GPAW was used to compute the maximum shift of a host atom and gap between filled and empty levels of 6 helium interstitials with PBEsol. The table collects the results.

| crystal | crystal structure | defect | max. shift of a host atom (Å) | gap between filled and empty levels (eV) |
|---|---|---|---|---|
| MgZnS2 | P-4m2 | He interstitial, +1.5% biaxial strain in the (001) plane, cell of 33 atoms | 0.07 | 2.48 |
| Si15Ge | Amm2 | He interstitial, cell of 33 atoms | 0.04 | 0.48 |
| Al2Se3 | Cc | He interstitial, cell of 31 atoms | 0.22 | 1.84 |
| CaH2 | Pnma | He interstitial, cell of 25 atoms | 0.22 | 2.74 |
| Si3GeO8 | Cmmm | He interstitial, cell of 25 atoms | 0.26 | 3.72 |
| Si6Ge5C | Cm | He interstitial, cell of 37 atoms | 0.07 | 0.11 |

The He interstitial in Si3GeO8 has the largest gap between filled and empty levels in the table, at 3.72 eV. The He interstitial in Si6Ge5C has the smallest, at 0.11 eV. As a rule, the maximum shift of a host atom goes up with the gap between filled and empty levels. It is a tendency, not a law. The He interstitial in MgZnS2 and the He interstitial in Al2Se3 go against the trend. The gap between filled and empty levels is 2.48 eV for the He interstitial in MgZnS2 and 1.84 eV for the He interstitial in Al2Se3. But the maximum shift of a host atom is 0.07 Å for the He interstitial in MgZnS2 and 0.22 Å for the He interstitial in Al2Se3, so it is smaller for the He interstitial in MgZnS2.